Here we have 6 crystals of two elements, and the table gives their mean nearest-neighbour distance and maximum zone-centre phonon frequency without LO shift as we calculate them with r2SCAN in the unnamed plane-wave code.

```
crystal,mean nearest-neighbour distance (Å),"max. phonon at Γ, no LO shift (cm⁻¹)"
Al2O3 (P-4m2),1.93,822
ZrC (NiAs type),2.35,615
PtMo (Pmma),2.73,222
Zn2Sn (antifluorite),2.75,142
AuSb2 (Pa-3),2.80,161
LaZn2 (P6/mmm),2.85,166
```

The table shows a clear tendency. Crystals whose mean nearest-neighbour distance is larger mostly have a maximum zone-centre phonon frequency without LO shift that is lower. One exception shows up with LaZn2 and Zn2Sn: LaZn2 has the larger mean nearest-neighbour distance (2.85 Å against 2.75 Å), and still its maximum zone-centre phonon frequency without LO shift is higher, 166 cm⁻¹ against 142 cm⁻¹. The maximum zone-centre phonon frequency without LO shift runs from 142 cm⁻¹ for Zn2Sn up to 822 cm⁻¹ for Al2O3.